Here we look at 17 point defects in crystals that contain sodium. For each one, the table gives the distance to the site's neighbours, maximum gap near the Fermi level and change in volume per atom, calculated with PBE using VASP.

<table>
<tr><th>crystal</th><th>crystal structure</th><th>defect</th><th>mean distance to neighbours (Å)</th><th>max. gap near the Fermi level (eV)</th><th>change in volume (%)</th></tr>
<tr><td>NaCoO2</td><td>P6_3/mmc</td><td>Mn-doped, cell of 32 atoms</td><td>1.961</td><td>0.6</td><td>0.8</td></tr>
<tr><td>Na2CuAgO4</td><td>P-1</td><td>N-doped, cell of 24 atoms</td><td>1.915</td><td>0.6</td><td>0.5</td></tr>
<tr><td>NaMgAs</td><td>P4/nmm</td><td>Se-doped, cell of 24 atoms</td><td>3.091</td><td>0.8</td><td>1.5</td></tr>
<tr><td>NaAgN2O4</td><td>Cm</td><td>25% C</td><td>1.242</td><td>0.8</td><td>4.4</td></tr>
<tr><td>NaAuF4</td><td>I4/mcm</td><td>Sn-doped, cell of 24 atoms</td><td>1.999</td><td>1.0</td><td>0.6</td></tr>
<tr><td>Na2ZnSe2</td><td>Ibam</td><td>25% N</td><td>1.999</td><td>1.0</td><td>−9.9</td></tr>
<tr><td>NaBiTe2</td><td>R-3m</td><td>Pb-doped, cell of 28 atoms</td><td>3.240</td><td>1.1</td><td>0.0</td></tr>
<tr><td>NaAlAsI</td><td>Fmmm</td><td>12.5% Se, +1% biaxial strain in the (010) plane</td><td>2.489</td><td>1.1</td><td>−0.8</td></tr>
<tr><td>Na3PSe4</td><td>P-42_1c</td><td>Ge-doped, cell of 32 atoms</td><td>2.387</td><td>1.2</td><td>0.0</td></tr>
<tr><td>Na2HgO2</td><td>I4/mmm</td><td>Li-doped, cell of 25 atoms</td><td>2.327</td><td>1.7</td><td>−2.3</td></tr>
<tr><td>Na2TaNbO6</td><td>R3</td><td>Cd-doped, cell of 30 atoms</td><td>2.513</td><td>2.5</td><td>−0.2</td></tr>
<tr><td>NaBiCl2F2</td><td>P4mm</td><td>Br-doped, cell of 24 atoms</td><td>3.193</td><td>2.7</td><td>1.4</td></tr>
<tr><td>KNaGeF6</td><td>F-43m</td><td>16.7% O</td><td>1.863</td><td>3.5</td><td>2.0</td></tr>
<tr><td>NaCl</td><td>rock salt</td><td>Se-doped, cell of 32 atoms</td><td>2.946</td><td>3.6</td><td>1.7</td></tr>
<tr><td>Na2AlInSi4O12</td><td>C2</td><td>Sr-doped, cell of 40 atoms</td><td>2.512</td><td>3.8</td><td>3.3</td></tr>
<tr><td>Na2WO4</td><td>spinel</td><td>Mo-doped, cell of 28 atoms</td><td>1.787</td><td>4.5</td><td>−0.3</td></tr>
<tr><td>NaLiCl2O8</td><td>Amm2</td><td>S-doped, cell of 24 atoms</td><td>1.483</td><td>5.4</td><td>2.3</td></tr>
</table>

The distance to the site's neighbours spans a range from 1.242 Å for NaAgN2O4 with 25% C up to 3.240 Å for Pb-doped NaBiTe2. These are the smallest and largest values in the table. Sorting the crystals by change in volume per atom does not bring any order into the distance to the site's neighbours. In this table, the two properties are not clearly related. On average, the distance to the site's neighbours is 1.968 Å for the 8 crystals that contain oxygen and 2.579 Å for all the others.